Calculated bulk modulus, density, formation energy and transverse speed of sound of crystals of four elements

We report here the bulk modulus, density, formation energy and transverse speed of sound of 8 crystals of four elements. Each value comes from a PET-MAD-S 1.6 calculation run in UPET.

```
crystal	structure	bulk modulus (GPa)	density (g/cm³)	formation energy (eV/atom)	transverse speed of sound (km/s)
Zr2Ta4WC7	Cm	255.2	12.12	-0.7167	3.53
ZrHf2TiN4	Cm	222.1	10.15	-1.9375	3.65
ScZr5VTe2	Amm2	97.8	6.87	-0.5188	2.59
ZrHf3Si4C8	Cm	174.9	6.83	-0.2168	2.94
CdCu2SiTe4	Aem2	49.1	5.70	-0.1654	1.75
Cu2AgAsSe4	I-42m	60.5	5.69	-0.1713	1.77
Y6AlGaC2	Fm-3m	87.1	4.72	-0.6100	3.72
Al4SbAs2P	Cm	64.7	3.58	-0.5139	3.23
```

When the crystals are compared pairwise, the one with the higher formation energy mostly has the lower transverse speed of sound. Against this trend, ZrHf3Si4C8 has a higher formation energy than ScZr5VTe2 (−0.2168 eV/atom versus −0.5188 eV/atom), and still the transverse speed of sound of ZrHf3Si4C8 is higher: 2.94 km/s against 2.59 km/s.